Below are 16 sheets that contain chlorine with their mean nearest-neighbour distance, band gap and net spin moment per atom, all computed at the r2SCAN+rVV10 level using the unnamed plane-wave code.

```json
[
  {"crystal": "V2Br3Cl3", "form": "single layer", "mean nearest-neighbour distance (Å)": 2.4301, "band gap (eV)": 0.000, "net moment per atom (μB)": 0.500},
  {"crystal": "VCrCl2O2", "form": "single layer", "mean nearest-neighbour distance (Å)": 2.0932, "band gap (eV)": 0.325, "net moment per atom (μB)": 0.833},
  {"crystal": "MnCrAl2Cl4O4", "form": "2 layers", "mean nearest-neighbour distance (Å)": 2.0269, "band gap (eV)": 0.417, "net moment per atom (μB)": 0.583},
  {"crystal": "V2Br3ClF2", "form": "single layer", "mean nearest-neighbour distance (Å)": 2.2248, "band gap (eV)": 0.483, "net moment per atom (μB)": 0.500},
  {"crystal": "V2Br3Cl2F", "form": "single layer", "mean nearest-neighbour distance (Å)": 2.2616, "band gap (eV)": 0.634, "net moment per atom (μB)": 0.500},
  {"crystal": "MnCl3", "form": "single layer", "mean nearest-neighbour distance (Å)": 2.2701, "band gap (eV)": 0.715, "net moment per atom (μB)": 1.000},
  {"crystal": "Cr2InFeCl4O4", "form": "single layer", "mean nearest-neighbour distance (Å)": 2.1363, "band gap (eV)": 0.715, "net moment per atom (μB)": 0.917},
  {"crystal": "CoCl2", "form": "5 layers", "mean nearest-neighbour distance (Å)": 2.4281, "band gap (eV)": 1.515, "net moment per atom (μB)": 1.000},
  {"crystal": "MnNiCl4", "form": "single layer", "mean nearest-neighbour distance (Å)": 2.4284, "band gap (eV)": 1.599, "net moment per atom (μB)": 1.167},
  {"crystal": "CrClO", "form": "single layer", "mean nearest-neighbour distance (Å)": 2.0886, "band gap (eV)": 1.650, "net moment per atom (μB)": 1.000},
  {"crystal": "NiIClO8", "form": "single layer", "mean nearest-neighbour distance (Å)": 1.6444, "band gap (eV)": 2.069, "net moment per atom (μB)": 0.182},
  {"crystal": "NiCl2", "form": "single layer", "mean nearest-neighbour distance (Å)": 2.3891, "band gap (eV)": 2.339, "net moment per atom (μB)": 0.667},
  {"crystal": "NiHgCl4", "form": "single layer", "mean nearest-neighbour distance (Å)": 2.4549, "band gap (eV)": 2.434, "net moment per atom (μB)": 0.333},
  {"crystal": "MgNiCl4", "form": "single layer", "mean nearest-neighbour distance (Å)": 2.4206, "band gap (eV)": 2.557, "net moment per atom (μB)": 0.333},
  {"crystal": "CdNiCl4", "form": "single layer", "mean nearest-neighbour distance (Å)": 2.4507, "band gap (eV)": 2.583, "net moment per atom (μB)": 0.333},
  {"crystal": "CrCl3", "form": "single layer", "mean nearest-neighbour distance (Å)": 2.3460, "band gap (eV)": 2.597, "net moment per atom (μB)": 0.750}
]
```

In this table, band gap and net spin moment per atom show no clear relation.